Crystals of two elements: densities of states near the Fermi level

For 11 crystals of two elements I calculated the densities of states near the Fermi level with PBE, using FLEUR, and collected the results below. All structures come from an earlier relaxation with PBE+D3(BJ). No calculation is behind the mean atomic mass. It is read off the formula.

```
crystal            mean atomic mass (u)  DOS within 0.2 eV of the Fermi level (states/eV per atom)
SnO (P4/nmm)                      67.35                                                        0.0
MoN (WC type)                     54.98                                                        0.5
MoN (I4/mmm)                      54.98                                                        0.5
AuSe3 (P4/mmm)                   108.47                                                        0.4
TaTe2 (P6_3/mmc)                 145.38                                                        0.9
TaSe2 (P6_3/mmc)                 112.96                                                        0.8
LaTe3 (Cmcm)                     130.43                                                        0.2
TaS2 (P6_3/mmc)                   81.69                                                        0.7
NbS2 (P6_3/mmc)                   52.34                                                        0.9
NbSe2 (P6_3/mmc)                  83.62                                                        0.9
MoN (zinc blende)                 54.98                                                        1.0
```

The highest density of states near the Fermi level belongs to MoN (zinc blende) (1.0 states/eV per atom), the lowest to SnO (0.0 states/eV per atom). Within this table, knowing the density of states near the Fermi level doesn't help much in guessing the mean atomic mass. The series TaS2 0.7 states/eV per atom, TaSe2 0.8 states/eV per atom, TaTe2 0.9 states/eV per atom swaps one element for the next one down the group, and the density of states near the Fermi level climbs every time.